The values in the table were obtained from PBE+D3(BJ) calculations in the unnamed plane-wave code and cover the volume per atom, Poisson's ratio and Young's modulus of 16 crystals of three elements.

```
crystal,volume per atom (Å³),Poisson's ratio,Young's modulus (GPa)
CsRb5O6 (Imm2),22.986,0.339,25.59
Au2ICl (Amm2),26.704,0.338,23.58
Au2IBr (Amm2),27.969,0.336,24.05
HfTeS (P6_3mc),25.231,0.310,39.98
ZrPtS4 (P-1),20.413,0.295,45.90
Nb2TeS3 (Pmn2_1),20.583,0.294,58.00
ZrPtS4 (P2/c),20.070,0.285,49.02
GeSn3S8 (I-42m),24.607,0.281,37.60
GeSnS4 (I4_1/a),23.798,0.277,39.30
Ge3SeS5 (P3m1),19.859,0.256,58.27
Ga4Te3Se (P-3m1),28.630,0.241,42.28
TaWS4 (Cm),17.897,0.214,105.85
Mo3Se2S4 (Cm),18.009,0.210,103.72
LaIO (P4/nmm),25.723,0.207,56.63
MgH2O2 (P-3m1),7.966,0.198,100.85
ReW3Se8 (P-6m2),19.716,0.194,94.21
```

A higher Young's modulus tended to go with a lower Poisson's ratio in this set. The tendency did not hold for Nb2TeS3 and Ga4Te3Se. Although the Young's modulus of Nb2TeS3 was higher (58.00 GPa, compared with 42.28 GPa), its Poisson's ratio came out higher (0.294, compared with 0.241).

In this set, the Poisson's ratio was highest for CsRb5O6, with 0.339, and lowest for ReW3Se8, with 0.194. Among the crystals in the table, 4 contain selenium. Their mean Poisson's ratio came to 0.225, while the remaining crystals averaged 0.281.